The unnamed code was used with LDA to calculate the volume per atom and density of 8 crystals of two elements. The table gives the results. The mean atomic mass was worked out from the formula. The calculations did not produce it.

| crystal | structure | mean atomic mass (u) | volume per atom (Å³) | density (g/cm³) |
|---|---|---|---|---|
| CdTe | zinc blende | 120 | 32.91 | 6.06 |
| HfSi | zinc blende | 103 | 26.01 | 6.59 |
| As2Te | I4_1/amd | 92 | 22.85 | 6.72 |
| TeH | rock salt | 64 | 14.46 | 7.39 |
| RuAs | rock salt | 88 | 15.38 | 9.50 |
| YAu | Cmcm | 143 | 22.37 | 10.61 |
| PtGe2 | Pnnm | 113 | 17.06 | 11.04 |
| MgRe3 | Fm-3m | 146 | 14.38 | 16.82 |

For MgRe3, the density is 16.82 g/cm³. No other crystal here reaches that. At the other end stands CdTe, with 6.06 g/cm³. The density tends to fall as the volume per atom rises. It is mostly lower where the volume per atom is larger. YAu is an exception. Its volume per atom is larger than that of TeH, 22.37 Å³ against 14.46 Å³. Yet its density is higher, 10.61 g/cm³ against 7.39 g/cm³. YAu is denser than TeH despite its larger volume per atom. The explanation lies in the atoms. Those of YAu average 143 u. Those of TeH average 64 u. Since density is mass per atom over volume per atom, this settles it. TeH and MgRe3 have nearly the same volume per atom, 14.46 Å³ and 14.38 Å³. Their density differs clearly, 7.39 g/cm³ against 16.82 g/cm³. 3 crystals in the table contain tellurium. Their mean density is 6.72 g/cm³. The others average 10.91 g/cm³.